### Maximum atomic spin moment and Fermi velocity computed for crystals with the Heusler structure

The table lists the maximum atomic spin moment and Fermi velocity of 9 crystals with the Heusler structure. All values were calculated with RPBE in GPAW. Before these calculations, all structures had been relaxed with PBE.

```
crystal	max. spin moment of an atom (μB)	mean Fermi velocity (×10⁵ m/s)
MnNi2Sn	3.53	4.6
MnCo2Si	2.92	5.1
VCo2Si	1.07	2.1
CrCo2Si	1.97	2.0
Mn2CdHg	3.70	4.3
VCo2Sn	1.06	1.7
Co2RuSi	1.46	2.9
MnGaNi2	3.35	4.3
FeCo2Si	2.79	3.2
```

MnCo2Si shows the highest Fermi velocity in the table, with 5.1 ×10⁵ m/s. VCo2Sn lies at the other end, with 1.7 ×10⁵ m/s. The data show a tendency for the Fermi velocity and the maximum atomic spin moment to move together. A crystal with a higher Fermi velocity mostly has a larger maximum atomic spin moment. A counterexample is found in MnCo2Si and Mn2CdHg. With 5.1 ×10⁵ m/s against 4.3 ×10⁵ m/s, MnCo2Si has the higher Fermi velocity. With 2.92 μB against 3.70 μB, its maximum atomic spin moment is still smaller than that of Mn2CdHg. Crystals that contain manganese number 4 in this table. Their mean Fermi velocity is 4.6 ×10⁵ m/s, compared with 2.4 ×10⁵ m/s for the others.